### Crystals that contain oxygen compared by mean nearest-neighbour distance, density and band gap

The rows hold 8 crystals that contain oxygen. Their mean nearest-neighbour distance, density and band gap are calculated values, obtained with r2SCAN in the unnamed code. The mean atomic masses need no calculation. The formulas fix them.

| crystal | mean nearest-neighbour distance (Å) | density (g/cm³) | mean atomic mass (u) | band gap (eV) |
|---|---|---|---|---|
| YWO4 (Cmmm) | 1.9984 | 7.2 | 56.12 | 0.00 |
| Rb2Sn2O3 (R-3m) | 2.3406 | 4.6 | 65.19 | 1.37 |
| Ba3AlO5 (I4/mcm) | 2.1876 | 5.7 | 57.66 | 0.00 |
| La2AlRuO6 (P4/mmm) | 2.0658 | 7.1 | 50.19 | 0.00 |
| TiW2MoO8 (Cm) | 1.9434 | 8.0 | 53.29 | 0.00 |
| Hf3GeO8 (C2/m) | 1.9750 | 8.7 | 61.34 | 3.03 |
| Zn2HgO3 (R-3m) | 2.0539 | 8.7 | 63.22 | 0.87 |
| Cu2O (antifluorite) | 2.2049 | 7.2 | 47.70 | 0.00 |

At the top for mean nearest-neighbour distance stands Rb2Sn2O3, with 2.3406 Å. At the bottom stands TiW2MoO8, with 1.9434 Å. Sort the rows by mean nearest-neighbour distance, and the density mostly falls. Compare Zn2HgO3 with TiW2MoO8. The mean nearest-neighbour distance is 2.0539 Å for Zn2HgO3 and 1.9434 Å for TiW2MoO8. The density is 8.7 g/cm³ and 8.0 g/cm³. So Zn2HgO3 has the larger mean nearest-neighbour distance and yet the higher density.